## Films with (001) faces: calculated work function, density of states near the Fermi level and net spin moment per atom

This screening covered 13 films with (001) faces. Their work function, density of states near the Fermi level and net spin moment per atom were computed with PBE in GPAW and are collected in the table.

```
crystal        crystal structure                     film  work function (eV)  DOS within 0.2 eV of the Fermi level (states/eV per atom)  net moment per atom (μB)
VO2(001)                P4_2/mnm                    7.1 Å                 4.8                                                      0.451                      0.20
NiO(001)               rock salt                    8.4 Å                 4.4                                                      0.526                      0.89
Al2CoNi(001)                Cmcm                    6.1 Å                 4.8                                                      0.573                      0.00
CoAs(001)                   Pnma                    5.9 Å                 4.9                                                      0.602                      0.00
MnFeGe2(001)                P2_1                   14.1 Å                 4.4                                                      0.641                      0.98
Mn2SiGe(001)                P2_1                    4.6 Å                 4.4                                                      0.650                      1.18
Fe4B3(001)                  C2/c                    7.5 Å                 4.5                                                      0.708                      0.94
Mn2Cd3(001)                    –  11 Å, Mn at the surface                 3.7                                                      0.799                      1.70
MnP(001)                    Pnma                    5.9 Å                 5.0                                                      0.808                      1.04
FeNi(001)                   P2/m                   14.4 Å                 4.9                                                      0.895                      1.66
Fe2CoNi(001)                Cmcm                    8.2 Å                 4.7                                                      0.904                      2.02
Fe2CoNi2(001)                  –  13 Å, Co at the surface                 4.3                                                      1.018                      1.70
Fe(001)                    Fd-3m                    6.1 Å                 4.0                                                      1.109                      2.61
```

In this set, a larger net spin moment per atom generally comes with a higher density of states near the Fermi level, although the relation is not strict. The rule does not hold for every pair. Although NiO(001) has the larger net spin moment per atom (0.89 μB, compared with 0.00 μB for CoAs(001)), its density of states near the Fermi level of 0.526 states/eV per atom is lower than the 0.602 states/eV per atom of CoAs(001).